# Band gap, volume per atom and density for crystals of four elements: calculated values

For 8 crystals of four elements, the band gap, volume per atom and density were calculated with r2SCAN, using the unnamed plane-wave code, and are collected in the following table.

| crystal | band gap (eV) | volume per atom (Å³) | density (g/cm³) |
|---|---|---|---|
| BaCaSO (Cmcm) | 2.64 | 23.55 | 4.0 |
| Al2InBN4 (P-42m) | 2.51 | 10.25 | 4.8 |
| Ca2GaAgTe4 (I-42m) | 1.63 | 37.30 | 4.3 |
| ZrAlSiC (P4/mmm) | 0.00 | 15.82 | 4.2 |
| Ba2NaOsO6 (Fm-3m) | 0.00 | 14.18 | 6.8 |
| Ba3Hf2TaO9 (P4/mmm) | 0.00 | 14.28 | 8.5 |
| Fe2SnPbO6 (P4/mmm) | 0.00 | 11.37 | 7.8 |
| HfPtRuSi2 (I-4m2) | 0.00 | 15.38 | 11.5 |

- The density is highest for HfPtRuSi2 (11.5 g/cm³) and lowest for BaCaSO (4.0 g/cm³).
- The density and the band gap broadly run in opposite directions: the crystals with a higher density mostly have a smaller band gap.
- This does not hold for Al2InBN4 and ZrAlSiC. The density of Al2InBN4 is higher (4.8 g/cm³ against 4.2 g/cm³), but its band gap is larger, at 2.51 eV against 0.00 eV.